**Calculated net spin moment per atom, density of states near the Fermi level and work function of films with (010) faces**

The table below lists the net spin moment per atom, density of states near the Fermi level and work function of 13 films with (010) faces, calculated with r2SCAN in the unnamed code. The structures themselves were relaxed with PBEsol, not with the method used for the values.

```
crystal,crystal structure,film,net moment per atom (μB),DOS within 0.2 eV of the Fermi level (states/eV per atom),work function (eV)
Fe2CoNi3B3(010),–,"8 Å, Co at the surface",0.8,0.48,4.092
FeCoNi(010),–,"9 Å, Fe at the surface",1.8,0.89,4.481
GdY5(010),Amm2,3.6 Å,1.8,1.18,2.757
Mn3As2(010),C2/m,3.5 Å,2.0,0.69,4.317
Co3B(010),Pnma,9.8 Å,1.1,0.71,4.093
ScMnNi2P2(010),Pmc2_1,6.9 Å,0.5,0.58,3.035
Fe2Ni(010),Immm,6.8 Å,2.2,0.79,4.374
HfVO4(010),–,"13 Å, O at the surface",0.2,0.17,5.383
FeNiB(010),Ima2,7.5 Å,0.9,0.49,3.798
Y2Mn2AlSb(010),Amm2,7.9 Å,1.0,0.67,3.355
TiVO4(010),Pc,13.7 Å,0.2,0.16,5.667
Sr3Fe2O5(010),Immm,5.7 Å,0.7,0.13,2.274
Hf2V2SO7(010),–,"13 Å, S at the surface",0.2,0.27,5.761
```

In most cases a crystal with a higher density of states near the Fermi level than another also has a larger net spin moment per atom. Sr3Fe2O5(010) and Hf2V2SO7(010) break the rule: Hf2V2SO7(010) has a higher density of states near the Fermi level (0.27 states/eV per atom against 0.13 states/eV per atom) and still a smaller net spin moment per atom (0.2 μB against 0.7 μB). Take the 3 crystals that contain vanadium. Their mean net spin moment per atom is 0.2 μB, against 1.3 μB for the others.